## Computed values: change in volume per atom and distance to the site's neighbours of point defects in crystals that contain palladium

In this example, VASP 6.6.1 and PBEsol were used to calculate the change in volume per atom and distance to the site's neighbours for 8 point defects in crystals that contain palladium, and the results are collected in the table below.

```
crystal   crystal structure                      defect  change in volume (%)  mean distance to neighbours (Å)
Na2PdC2               P-3m1  Co-doped, cell of 30 atoms                -0.754                            1.875
Pd                      fcc                     3.7% Cu                -0.738                            2.707
Co4PdPt3               Pmmm                    8.33% Al                -0.466                            2.611
PdIrGe               P4/nmm  Al-doped, cell of 24 atoms                -0.142                            2.495
Pd3B                   Pnma                     12.5% C                -0.029                            2.128
CoPd                   P3m1                    6.25% Fe                 0.178                            2.627
PdSb              NiAs type  Zn-doped, cell of 32 atoms                 0.476                            2.766
TiPd3            Cu3Au type  Hf-doped, cell of 32 atoms                 0.857                            2.768
```

A quick scan shows that the change in volume per atom ranges from -0.754 % for Co-doped Na2PdC2 up to 0.857 % for Hf-doped TiPd3. As a general pattern, the distance to the site's neighbours tends to be larger where the change in volume per atom is larger. Some crystals may not follow it. Exceptions do occur, such as Pd3B with 12.5% C compared with Pd with 3.7% Cu. With -0.029 % against -0.738 %, Pd3B with 12.5% C has the larger change in volume per atom, but its distance to the site's neighbours (2.128 Å) is smaller than that of Pd with 3.7% Cu (2.707 Å).